**Calculated mean nearest-neighbour distance and surface energy of films that contain silicon**

Listed here are mean nearest-neighbour distance and surface energy for 13 films that contain silicon. The values were obtained from calculations with PET-MAD-S 1.6 in UPET.

```
crystal         crystal structure    film  mean nearest-neighbour distance (Å)  surface energy (J/m²)
NiSi(001)                   P2_13   9.0 Å                                2.308                  0.947
NbInSi2(11-20)                R3m   5.2 Å                                2.496                  1.012
CoSi2(11-20)            CdI2 type   5.6 Å                                2.231                  1.431
LaCu2Si2(100)              I4/mmm   4.1 Å                                2.481                  1.459
PtSi(001)                    Pnma   5.9 Å                                2.419                  1.527
Si3GeC2(100)                I-4m2   4.9 Å                                1.938                  1.683
WSiGe(110)                   I4mm  11.5 Å                                2.574                  1.736
TaSiC2(10-10)              P6_3mc  13.9 Å                                1.928                  1.772
TiSiGe(001)                  P2/c   4.2 Å                                2.478                  1.823
TiMoSi2(100)               Pmn2_1   4.0 Å                                2.498                  1.981
NbWSi4(100)                  C2/m  16.0 Å                                2.575                  2.034
WSiC2(10-10)               P6_3mc   5.4 Å                                1.844                  2.047
HfTiSi2(010)               Pmc2_1  10.3 Å                                2.493                  2.479
```

The highest surface energy in the table is found for HfTiSi2(010) (2.479 J/m²), the lowest for NiSi(001) (0.947 J/m²). Within this set, the surface energy and the mean nearest-neighbour distance vary without a clear connection.

Although the surface energy is almost equal for NbWSi4(100) (2.034 J/m²) and WSiC2(10-10) (2.047 J/m²), the mean nearest-neighbour distance differs clearly, at 2.575 Å against 1.844 Å. Among the listed crystals, 3 contain titanium. Their mean surface energy is 2.094 J/m², compared with 1.565 J/m² for the rest.